### Table of formation energy and volume per atom for crystals of space group I4/mcm that contain germanium

Below are the formation energy and volume per atom of 11 crystals of space group I4/mcm that contain germanium. All values come from PBE calculations run in VASP.

| crystal | formation energy (eV/atom) | volume per atom (Å³) |
|---|---|---|
| Ba5Ge3H | -0.535 | 33.8 |
| SmCr4Ge2 | -0.082 | 16.4 |
| Ta4FeGe3 | -0.274 | 15.9 |
| Nb9Co4Ge | -0.185 | 15.8 |
| LaNi9Ge4 | -0.413 | 13.4 |
| V9Ni2Ru2Ge | -0.197 | 13.3 |
| ErNi9Ge4 | -0.377 | 13.1 |
| MnCr2GeC | -0.045 | 11.4 |
| V4CoGeB2 | -0.498 | 11.1 |
| Co3GeB | -0.141 | 10.8 |
| Fe5GeB2 | -0.240 | 10.2 |

MnCr2GeC has the highest formation energy, -0.045 eV/atom, while Ba5Ge3H has the lowest, -0.535 eV/atom. Here the volume per atom shows no consistent relation to the formation energy. Volumes from PBE are usually a little larger than measured ones, so the densities are slightly too low. Whether each of these crystals can be made is not shown by such calculations. Some exist only on paper.